**Calculated net spin moment per atom and density of states near the Fermi level of films with (10-10) faces**

For 16 films with (10-10) faces, we calculated net spin moment per atom and density of states near the Fermi level with r2SCAN, using the unnamed plane-wave code. The results are given in the following table. The crystal structures used here had been relaxed beforehand with PBEsol.

| crystal | crystal structure | film | net moment per atom (μB) | DOS within 0.2 eV of the Fermi level (states/eV per atom) |
|---|---|---|---|---|
| Ti2Ta4C3(10-10) | – | 8 Å, Ti at the surface | 0.26 | 0.5 |
| Ta4V2C3(10-10) | – | 8 Å, V at the surface | 0.43 | 0.5 |
| NiPd(10-10) | R-3m | 6.1 Å | 0.57 | 0.8 |
| CdCoO2(10-10) | R-3m | 5.3 Å | 0.70 | 0.2 |
| Ni(10-10) | hcp | 16.9 Å | 0.71 | 1.5 |
| Cr2GaC(10-10) | P6_3/mmc | 12.3 Å | 0.73 | 0.6 |
| HfMnGe(10-10) | P-62m | 5.7 Å | 1.07 | 0.7 |
| MgCo2(10-10) | P6_3/mmc | 12.3 Å | 1.07 | 0.7 |
| Hf2Mn5Pd3Ge5(10-10) | – | 10 Å, Hf at the surface | 1.14 | 0.5 |
| FeSn(10-10) | P6/mmm | 7.5 Å | 1.24 | 0.7 |
| MnPdGe(10-10) | – | 10 Å, Pd at the surface | 1.26 | 0.3 |
| Mn5Pd3Pt2Ge5(10-10) | – | 10 Å, Pt at the surface | 1.28 | 0.3 |
| Mn5Ni2Pd3Ge5(10-10) | – | 10 Å, Ni at the surface | 1.29 | 0.4 |
| Co2Rh(10-10) | P-3m1 | 8.9 Å | 1.49 | 0.9 |
| Mn2P(10-10) | P-62m | 20.8 Å | 1.75 | 0.7 |
| Co(10-10) | hcp | 12.8 Å | 1.76 | 0.8 |

The largest net spin moment per atom in the table belongs to Co(10-10), at 1.76 μB, and the smallest to Ti2Ta4C3(10-10), at 0.26 μB. Comparing the net spin moment per atom with the density of states near the Fermi level across the table reveals no consistent pattern.